**Calculated outward shift of the neighbours, density of states near the Fermi level and defect formation energy for point defects in crystals that contain platinum**

Calculated outward shift of the neighbours, density of states near the Fermi level and defect formation energy for 12 point defects in crystals that contain platinum are tabulated here. Method: r2SCAN, program: unnamed code.

| crystal | crystal structure | defect | mean outward shift of neighbours (Å) | DOS within 0.4 eV of the Fermi level (states/eV per atom) | defect formation energy (eV) |
|---|---|---|---|---|---|
| NiPtIr2Si4 | Pm | Ir-on-Pt antisite, cell of 32 atoms | -0.017 | 0.21 | 0.0 |
| Pd2PtIrSi4 | Pm | Pd vacancy (next to 2 Pd, 2 Pt and 6 Si), cell of 31 atoms | -0.072 | 0.22 | 2.1 |
| Ni5Pt2IrSi8 | Pm | Pt-on-Ni antisite (site 2 of 5), cell of 32 atoms | 0.068 | 0.25 | -0.4 |
| Pd5PtSi3 | Amm2 | Pt-on-Si antisite (next to 7 Pd and 2 Pt), cell of 36 atoms | 0.129 | 0.34 | 3.6 |
| Ni2Pt2SiGe3 | Pm | Ge-on-Ni antisite (next to 4 Ge, 4 Pt and 2 Si), cell of 32 atoms | 0.106 | 0.34 | 2.6 |
| Zr2PtIr3Si4 | P-4m2 | Ir vacancy (5-fold site), cell of 39 atoms | -0.216 | 0.35 | 2.7 |
| Al5Co4Pt | P4/mmm | Al vacancy (site 1 of 3), cell of 39 atoms | -0.042 | 0.39 | 3.7 |
| PtBi2 | P31m | Bi vacancy (site 2 of 3), cell of 26 atoms | -0.013 | 0.43 | 1.1 |
| SrGa2NiPt | P4/nmm | Ga vacancy (4-fold site), cell of 29 atoms | 0.073 | 0.49 | 1.6 |
| MnPt5P | P4/mmm | Mn vacancy, cell of 27 atoms | -0.023 | 0.53 | 3.1 |
| Ta8Pt | I4/mmm | Pt-on-Ta antisite (8-fold site), cell of 27 atoms | 0.018 | 0.80 | 1.3 |
| PtRu3 | Imm2 | Ru-on-Pt antisite, cell of 36 atoms | -0.027 | 1.02 | -0.2 |

Of all entries, the Ru-on-Pt antisite in PtRu3 has the highest density of states near the Fermi level at 1.02 states/eV per atom, while the Ir-on-Pt antisite in NiPtIr2Si4 has the lowest at 0.21 states/eV per atom. In this set, the outward shift of the neighbours does not follow the density of states near the Fermi level in any clear way. Of the entries, 6 contain silicon. Their density of states near the Fermi level averages 0.29 states/eV per atom, that of the others 0.61 states/eV per atom.